Effective hole mass, effective electron mass and band gap across crystals that contain zinc

Below are effective hole mass, effective electron mass and band gap of 16 crystals that contain zinc, calculated with PBEsol using SIESTA 5.4.2. All structures had been relaxed with r2SCAN before these runs. Mean atomic mass comes straight from the formula, not from the calculations.

| crystal | structure | mean atomic mass (u) | hole mass (mₑ) | electron mass (mₑ) | band gap (eV) |
|---|---|---|---|---|---|
| Zn4HgTe5 | R3m | 110.01 | 0.17 | 0.055 | 0.504 |
| MgZnCd2Te4 | Pm | 103.11 | 0.22 | 0.090 | 1.032 |
| Mg3Zn2Cd4Se9 | Cm | 75.78 | 0.27 | 0.106 | 1.199 |
| Mg3Zn4Cd2Se9 | Cm | 70.56 | 0.29 | 0.113 | 1.401 |
| Mg3Zn5CdSe9 | P31m | 67.94 | 0.30 | 0.116 | 1.492 |
| ZnGa2In2CdO8 | Pm | 48.20 | 1.15 | 0.165 | 0.896 |
| ZnGeN2 | Pna2_1 | 41.51 | 0.52 | 0.188 | 2.041 |
| Mg4ZnCd2O7 | Cm | 35.67 | 1.28 | 0.240 | 1.205 |
| Mg4Zn2CdO7 | C2/m | 32.31 | 1.22 | 0.258 | 1.632 |
| MgZnO2 | P3m1 | 30.42 | 1.21 | 0.281 | 2.357 |
| Mg3Zn2O5 | R-3m | 28.37 | 1.10 | 0.290 | 2.921 |
| Mg5Zn2O7 | C2/m | 26.02 | 2.17 | 0.306 | 3.037 |
| Mg5ZnO6 | P31m | 23.57 | 1.09 | 0.315 | 2.943 |
| ZnSiO3 | R3c | 28.29 | 2.05 | 0.334 | 3.882 |
| NaZnBO3 | C2/c | 24.53 | 1.44 | 0.453 | 3.068 |
| Zn4PbTe4Se | R3m | 105.81 | 0.32 | 0.720 | 0.407 |

- A higher mean atomic mass usually goes with a smaller effective hole mass.
- Mg4ZnCd2O7 breaks the pattern relative to Mg5ZnO6, with a higher mean atomic mass (35.67 u vs 23.57 u) but a larger effective hole mass (1.28 mₑ vs 1.09 mₑ).
- Averaged over the 9 crystals that contain oxygen, the effective hole mass is 1.41 mₑ, against 0.30 mₑ for the rest.